Listed below are the substitution energy and distance to the site's neighbours of 10 point defects in crystals that contain aluminium. All values were obtained from calculations with MACE-MPA-0 in MACE 0.3.16.

| crystal | crystal structure | defect | substitution energy (eV) | mean distance to neighbours (Å) |
|---|---|---|---|---|
| AlAg | P3m1 | Li-doped, cell of 32 atoms | −0.559 | 2.932 |
| Al2Ni3 | P4/mmm | Pd-doped, cell of 40 atoms | −0.119 | 2.682 |
| ZrAl3 | I4/mmm | Ga-doped, cell of 32 atoms | −0.014 | 2.903 |
| Al2SbAs | P-4m2 | Te-doped, cell of 32 atoms | 0.197 | 2.754 |
| AlIn3As4 | P-43m | Zn-doped, cell of 32 atoms | 0.339 | 2.511 |
| AlP | Imm2 | As-doped, −1% biaxial strain in the (110) plane, cell of 32 atoms | 0.346 | 2.429 |
| Al3InC3 | P-6m2 | Pb-doped, cell of 28 atoms | 0.746 | 2.142 |
| AlGaO3 | – | Zn-doped, sheet, cell of 35 atoms | 0.859 | 1.959 |
| AlPd | CsCl type | Ge-doped, cell of 32 atoms | 1.311 | 2.697 |
| AlAgO2 | Pna2_1 | S-doped, cell of 32 atoms | 2.741 | 2.246 |

The substitution energy ranges from −0.559 eV for Li-doped AlAg to 2.741 eV for S-doped AlAgO2. A higher substitution energy tends to go with a smaller distance to the site's neighbours in this table. This does not hold for Ge-doped AlPd and As-doped AlP. The substitution energy of Ge-doped AlPd is higher (1.311 eV against 0.346 eV), but its distance to the site's neighbours is larger (2.697 Å against 2.429 Å).

The energies listed apply to neutral defects, where atoms are exchanged with the pure elements.